# Calculated values of formation energy and Fermi velocity across crystals of space group P-3m1 that contain hafnium

The table lists the formation energy and Fermi velocity of 7 crystals of space group P-3m1 that contain hafnium. We calculate all values with PBEsol in GPAW.

```
crystal,formation energy (eV/atom),mean Fermi velocity (×10⁵ m/s)
ZrHf,0.010,3.247
HfMoC2,-0.125,3.251
HfWN2,-0.939,4.184
HfMoN2,-1.008,3.884
HfTaN2,-1.267,4.929
HfTiN2,-1.558,4.070
ZrHfN2,-1.568,4.509
```

Of all entries, HfTaN2 shows the highest Fermi velocity, at 4.929 ×10⁵ m/s, while ZrHf shows the lowest Fermi velocity, at 3.247 ×10⁵ m/s. The formation energy and the Fermi velocity run in opposite directions: where the formation energy is higher, the Fermi velocity is usually lower. Compared with HfMoN2, HfWN2 has a higher formation energy (-0.939 eV/atom against -1.008 eV/atom), yet a higher Fermi velocity (4.184 ×10⁵ m/s against 3.884 ×10⁵ m/s), contrary to the trend.